### Distance to the site's neighbours and density of states near the Fermi level for a set of point defects in crystals that contain titanium

I ran r2SCAN calculations in VASP for 11 point defects in crystals that contain titanium. The table gives the resulting distance to the site's neighbours and density of states near the Fermi level for each of them.

<table>
<tr><th>crystal</th><th>crystal structure</th><th>defect</th><th>mean distance to neighbours (Å)</th><th>DOS within 0.4 eV of the Fermi level (states/eV per atom)</th></tr>
<tr><td>TiVCN</td><td>R3m</td><td>14.3% Sn</td><td>2.1777</td><td>0.430</td></tr>
<tr><td>Ti3Nb2CN4</td><td>C2/m</td><td>11.1% Hf</td><td>2.1958</td><td>0.381</td></tr>
<tr><td>HfTi2N3</td><td>P-3m1</td><td>25% Mo</td><td>2.2049</td><td>0.432</td></tr>
<tr><td>Ti3NbO8</td><td>Pmm2</td><td>Bi-doped, cell of 24 atoms</td><td>2.2534</td><td>0.301</td></tr>
<tr><td>Hf2Ti3CN4</td><td>R-3m</td><td>25% B</td><td>2.2900</td><td>0.343</td></tr>
<tr><td>Ti2GaC</td><td>P6_3/mmc</td><td>12.5% Si</td><td>2.3165</td><td>0.396</td></tr>
<tr><td>HfTi2CN2</td><td>P-3m1</td><td>Bi-doped, cell of 24 atoms</td><td>2.3788</td><td>0.304</td></tr>
<tr><td>Zr2HfTi3N6</td><td>Cm</td><td>16.7% S</td><td>2.4806</td><td>0.398</td></tr>
<tr><td>Ti3WSi4</td><td>Pmm2</td><td>Mn-doped, cell of 32 atoms</td><td>2.6986</td><td>0.516</td></tr>
<tr><td>TiTaAl12Mo2</td><td>I4/mmm</td><td>Si-doped, cell of 32 atoms</td><td>2.7310</td><td>0.337</td></tr>
<tr><td>ZrTi2</td><td>P-6m2</td><td>Mo-doped, cell of 36 atoms</td><td>2.9123</td><td>1.104</td></tr>
</table>

Of all entries, Mo-doped ZrTi2 has the highest density of states near the Fermi level, at 1.104 states/eV per atom, and Bi-doped Ti3NbO8 the lowest, at 0.301 states/eV per atom. The distance to the site's neighbours and density of states near the Fermi level columns show no clear relation to each other.